Below are gap between filled and empty levels and maximum atomic spin moment of 7 point defects in crystals that contain sulfur. All values were calculated in VASP with r2SCAN.

| crystal | crystal structure | defect | gap between filled and empty levels (eV) | max. spin moment of an atom (μB) |
|---|---|---|---|---|
| GeS2 | Fdd2 | Bi-doped, cell of 36 atoms | 0.54 | 0.218 |
| ZnS | P6_3mc | Rh-doped, cell of 32 atoms | 0.62 | 1.799 |
| CuCSN | R3m | I-doped, cell of 32 atoms | 0.78 | 0.396 |
| MoSeS | – | 25% Cl, sheet | 0.00 | 0.383 |
| AgGaS2 | I-42d | As-doped, cell of 32 atoms | 0.45 | 0.260 |
| Mg2SeS | P3m1 | Bi-doped, cell of 32 atoms | 0.00 | 0.351 |
| CuSbS2 | Pnma | Cr-doped, cell of 32 atoms | 0.29 | 3.962 |

These entries show no clear dependence of the gap between filled and empty levels on the maximum atomic spin moment.